# Table of band gap, mean nearest-neighbour distance and Fermi velocity for crystals that contain lithium

Below are band gap, mean nearest-neighbour distance and Fermi velocity of 9 crystals that contain lithium. All values were calculated with r2SCAN in VASP 6.6.1.

```
crystal,structure,band gap (eV),mean nearest-neighbour distance (Å),mean Fermi velocity (×10⁵ m/s)
LiAlCu2,Heusler,0.00,2.53,11.554
LiCdPtSn,F-43m,0.00,2.83,10.222
Li2InPb,Heusler,0.00,2.99,12.428
Li2InCd,F-43m,0.00,2.91,11.331
LiSmHg2,Heusler,0.00,3.16,1.812
LiHgO,P4/mmm,0.00,2.16,9.404
Li2AlPd,F-43m,0.00,2.63,8.990
LiCo2Ge,Heusler,0.00,2.40,5.173
Li2InNi,F-43m,0.00,2.67,7.049
```

LiSmHg2 has the largest mean nearest-neighbour distance at 3.16 Å. LiHgO has the smallest mean nearest-neighbour distance at 2.16 Å. No clear relation between Fermi velocity and mean nearest-neighbour distance shows in this table.